Calculated values for tellurium vacancies: maximum gap near the Fermi level and defect formation energy

The table that follows gives calculated values of maximum gap near the Fermi level and defect formation energy for 14 tellurium vacancies. All calculations were run in VASP 6.6.1 with r2SCAN.

```
crystal     crystal structure                                                       defect  max. gap near the Fermi level (eV)  defect formation energy (eV)
Sb4Te3Se3                C2/m                   Te vacancy (3-fold site), cell of 29 atoms                               0.608                          1.24
Zn5HgTe6                 P3m1                   Te vacancy (site 4 of 6), cell of 35 atoms                               0.818                          1.53
GeSb2Te4                    –  Te vacancy (next to 3 Ge and 3 Sb), sheet, cell of 27 atoms                               0.420                          1.59
MgPbTeSe                  R3m                                 Te vacancy, cell of 27 atoms                               0.756                          1.92
AgInTe2                 P-4m2                                 Te vacancy, cell of 31 atoms                               0.372                          2.14
HgCdTe2                  P3m1         Te vacancy (next to 1 Cd and 3 Hg), cell of 35 atoms                               0.445                          2.27
Zn2CdTe2S                  Cm         Te vacancy (next to 2 Cd and 2 Zn), cell of 35 atoms                               1.532                          2.33
Cd5Te2SeS2                R3m                   Te vacancy (site 1 of 2), cell of 29 atoms                               0.685                          2.34
GeTe                      R3m                                 Te vacancy, cell of 31 atoms                               0.426                          2.39
Al2TeSe                     –                          Te vacancy, sheet, cell of 35 atoms                               1.305                          2.41
Zn2CdTe3                 P3m1                  Te vacancy (next to 4 Zn), cell of 23 atoms                               1.443                          3.30
ZnTe              zinc blende                                 Te vacancy, cell of 31 atoms                               1.948                          3.46
MgZn4Te5                  R3m                   Te vacancy (site 3 of 5), cell of 29 atoms                               1.582                          3.50
Zn2BeTeSe2               P3m1                                 Te vacancy, cell of 23 atoms                               1.930                          3.93
```

At the upper end of the maximum gap near the Fermi level values stands the Te vacancy in ZnTe with 1.948 eV. The lower end is held by the Te vacancy in AgInTe2, with 0.372 eV. A larger maximum gap near the Fermi level generally goes along with a higher defect formation energy in this table. A comparison of the Te vacancy in Zn5HgTe6 with the Te vacancy in GeTe runs the other way. With 0.818 eV against 0.426 eV, the maximum gap near the Fermi level of the Te vacancy in Zn5HgTe6 is larger, while its defect formation energy, 1.53 eV against 2.39 eV, is lower. Taken together, the 6 crystals that contain zinc reach a mean maximum gap near the Fermi level of 1.542 eV. For the remaining crystals the mean is 0.627 eV. Defect energies in this section are for neutral defects, with atoms exchanged with the pure elements.